**Band gaps of crystals that contain calcium**

Calculated band gaps of 10 crystals that contain calcium. Method PBE, program GPAW 26.7.0. Geometries come from a relaxation with PBEsol. The mean atomic mass is not calculated but taken from the formula.

| crystal | mean atomic mass (u) | band gap (eV) |
|---|---|---|
| Sr2CaHg3 (P-3m1) | 136.18 | 0.000 |
| Ca2CuGe (Amm2) | 54.08 | 0.000 |
| CaMnO3 (I4/mcm) | 28.60 | 0.651 |
| CaIn (I4/mmm) | 77.45 | 0.000 |
| Ca3BN3 (P4/mmm) | 24.72 | 0.585 |
| CaZnTeSe (R3m) | 78.01 | 0.714 |
| CaTiO3 (Pnma) | 27.19 | 2.478 |
| CaP2C (R-3m) | 28.51 | 0.738 |
| CaZrCd4Sb4 (P2/m) | 106.80 | 0.000 |
| CaPb2P2 (P-3m1) | 103.29 | 0.000 |

On the whole, the higher the mean atomic mass, the smaller the band gap. An exception is CaZnTeSe: its mean atomic mass is higher than that of Ca2CuGe (78.01 u against 54.08 u), yet its band gap is larger (0.714 eV against 0.000 eV). The same holds for CaP2C against Ca3BN3, where the mean atomic mass is higher for CaP2C (28.51 u against 24.72 u) while the band gap is larger (0.738 eV against 0.585 eV).